### Values of mean nearest-neighbour distance and surface energy for a set of films with (100) faces that contain silicon

All values in the table come from PET-OMat-S calculations in UPET, and they cover the mean nearest-neighbour distance and surface energy of 10 films with (100) faces that contain silicon.

```
crystal,crystal structure,film,mean nearest-neighbour distance (Å),surface energy (J/m²)
Pt2SiGe(100),Pmn2_1,3.7 Å,2.458,0.828
Si3GeC2(100),I-4m2,9.8 Å,1.964,1.092
CoPtSiGe(100),Pmn2_1,3.5 Å,2.351,1.168
Si2CN4(100),Aea2,8.3 Å,1.483,1.207
LaIrSi3(100),I4mm,6.4 Å,2.543,1.207
YNiSi3(100),Cmmm,3.9 Å,2.405,1.444
Re2SiGe(100),P2_1,4.9 Å,2.481,1.510
HfTiSi3Ge(100),C2,6.4 Å,2.591,1.548
TaWSi4(100),Cmmm,6.9 Å,2.608,1.980
WMoSi4(100),Cmmm,4.5 Å,2.522,2.049
```

Broadly speaking, a crystal with a higher surface energy also has a larger mean nearest-neighbour distance, but the pattern is not strict. Compare Si2CN4(100) with Pt2SiGe(100). The surface energy of Si2CN4(100) is higher (1.207 J/m² against 0.828 J/m²), and still its mean nearest-neighbour distance of 1.483 Å is smaller than that of Pt2SiGe(100), which is 2.458 Å. TaWSi4(100) has the largest mean nearest-neighbour distance in the table, at 2.608 Å, and Si2CN4(100) the smallest, at 1.483 Å.